A table of surface energy and density of states near the Fermi level for films with (11-20) faces that contain carbon

What follows is a table of 7 films with (11-20) faces that contain carbon with their surface energy and density of states near the Fermi level, each value calculated with PBEsol in VASP 6.6.1.

| crystal | crystal structure | film | surface energy (J/m²) | DOS within 0.2 eV of the Fermi level (states/eV per atom) |
|---|---|---|---|---|
| GePb3C2(11-20) | P3m1 | 5.9 Å | -0.1 | 0.2 |
| WSiC2(11-20) | P3m1 | 7.7 Å | 2.2 | 0.3 |
| NbVC2(11-20) | P-6m2 | 7.6 Å | 3.2 | 0.7 |
| TaMoC2(11-20) | P-6m2 | 8.9 Å | 3.3 | 0.5 |
| Nb2C(11-20) | CdI2 type | 6.2 Å | 3.4 | 0.9 |
| V2C(11-20) | CdI2 type | 4.3 Å | 3.6 | 0.9 |
| Ta2C(11-20) | CdI2 type | 6.2 Å | 3.9 | 1.0 |

The surface energy follows the density of states near the Fermi level fairly well, in the sense that crystals whose density of states near the Fermi level is higher mostly have a higher surface energy too. Not every pair fits, though. NbVC2(11-20) has a density of states near the Fermi level of 0.7 states/eV per atom and TaMoC2(11-20) one of 0.5 states/eV per atom, so NbVC2(11-20) is the one with the higher density of states near the Fermi level, and still its surface energy of 3.2 J/m² is lower than the 3.3 J/m² of TaMoC2(11-20). Of all the crystals in the table, Ta2C(11-20) has the highest density of states near the Fermi level, at 1.0 states/eV per atom, while GePb3C2(11-20) has the lowest, at 0.2 states/eV per atom.